Elastic constant C44, formation energy and elastic constant C11 of crystals that contain boron

This data set holds 16 crystals that contain boron with their elastic constant C44, formation energy and elastic constant C11, all calculated with PET-OMat-S using UPET 0.3.1.

```
crystal       structure  C44 (GPa)  formation energy (eV/atom)  C11 (GPa)
Zr2BC              R-3m        131                     -0.6598     307.83
Al2B3As5            R3m         47                      0.0038     163.82
AlInB2N4          P-4m2        146                     -0.4945     435.04
Ni5B             I4/mmm         45                      0.0589     189.05
Sc3PbB            Pm-3m         61                     -0.5178     191.30
BP          zinc blende        169                     -0.4227     317.10
AlBPN              P3m1         65                     -0.7740     333.55
Hf4Mo2BN          P-3m1         23                     -0.3767      92.99
Al3GaB2N6          P31m        118                     -1.0287     414.82
GeB4               R-3m         89                      0.3211     310.58
Ta2B          CdI2 type         81                     -0.3997     384.89
Hf6Sn2B           P-62m         84                     -0.3652     193.61
In5B2As3P4          R3m         27                      0.1523      65.63
ZrB2             P6/mmm        251                     -0.9947     529.45
AlBP2               R3m         64                     -0.2309     181.26
Al2InB2N5           R3m         90                     -0.5875     219.66
```

The highest formation energy in the table belonged to GeB4 (0.3211 eV/atom), the lowest to Al3GaB2N6 (-1.0287 eV/atom). A higher elastic constant C11 tended to go with a lower formation energy in this table.

GeB4 and Hf4Mo2BN did not fit this. The elastic constant C11 of GeB4 was higher (310.58 GPa against 92.99 GPa), but its formation energy, 0.3211 eV/atom, was higher than the -0.3767 eV/atom of Hf4Mo2BN. Ni5B and Sc3PbB showed that a similar elastic constant C11 (189.05 GPa against 191.30 GPa) need not mean a similar formation energy: they had 0.0589 eV/atom and -0.5178 eV/atom. The 5 crystals that contain nitrogen averaged -0.6523 eV/atom in formation energy, while all other crystals averaged -0.2777 eV/atom.